For 11 crystals of space group Imm2 we have calculated the mean nearest-neighbour distance and density with PET-OMat-S+D3(BJ), and the runs were done in UPET. The results are tabulated below. The mean atomic mass given in the table is simply taken from the formula of each crystal.

```
crystal     mean nearest-neighbour distance (Å)  density (g/cm³)  mean atomic mass (u)
WMo3Se8                                  2.5274            7.700                  92.0
ZnHg4Se3S2                               2.5059            7.325                 116.9
In2B3PN4                                 1.8333            5.590                  34.9
Zn5Te2SeS2                               2.4583            5.149                  72.5
In3AsP2                                  2.5656            5.021                  80.2
ZnCd2SeS2                                2.4223            4.947                  72.2
Ga2B3PN4                                 1.7606            4.755                  25.9
AlGa2In2P5                               2.4057            4.117                  55.1
B3PN2                                    1.6381            3.341                  15.2
Al2B3PN4                                 1.7405            3.320                  17.3
Al2GaP3                                  2.3587            2.963                  36.1
```

There is a general tendency in the table for a larger mean nearest-neighbour distance to go with a higher mean atomic mass, although it does not hold for every pair. In3AsP2 goes against this: its mean nearest-neighbour distance is larger than that of ZnHg4Se3S2 (2.5656 Å against 2.5059 Å), yet its mean atomic mass is lower (80.2 u against 116.9 u). Of the crystals listed, In3AsP2 has the largest mean nearest-neighbour distance, at 2.5656 Å, whilst B3PN2 has the smallest, at 1.6381 Å.